The table lists change in volume per atom, substitution energy and distance to the site's neighbours for 9 antimony-doped crystals that contain sulfur, all calculated with PET-OMAD-S in UPET 0.3.1.

| crystal | crystal structure | defect | change in volume (%) | substitution energy (eV) | mean distance to neighbours (Å) |
|---|---|---|---|---|---|
| Pb2SeS | R-3m | Sb-doped, +1.5% biaxial strain in the (0001) plane, cell of 28 atoms | -0.873 | 0.968 | 2.85 |
| Hg2TeS | R3m | Sb-doped, cell of 28 atoms | -0.640 | 0.781 | 2.70 |
| SnPbSeS | R3m | Sb-doped, cell of 28 atoms | -0.556 | 0.941 | 2.85 |
| HgS | P6_3mc | Sb-doped, cell of 36 atoms | 1.167 | 0.708 | 2.64 |
| CdSnS3 | R32 | Sb-doped, cell of 40 atoms | 1.231 | 0.650 | 2.71 |
| CdS | zinc blende | Sb-doped, cell of 32 atoms | 1.864 | 2.139 | 2.67 |
| ZnS | zinc blende | Sb-doped, cell of 32 atoms | 2.628 | 3.101 | 2.51 |
| PtS | P4_2/m | Sb-doped, cell of 32 atoms | 2.868 | 0.933 | 2.63 |
| Cs2GeCS | P-6m2 | Sb-doped, cell of 35 atoms | 3.524 | 0.302 | 2.38 |

On the whole, the crystals with a larger change in volume per atom are those with a smaller distance to the site's neighbours, with some exceptions. Against the trend, the distance to the site's neighbours of Sb-doped SnPbSeS (2.85 Å) is larger than that of Sb-doped Hg2TeS (2.70 Å), even though the change in volume per atom of Sb-doped SnPbSeS is larger, -0.556 % against -0.640 %.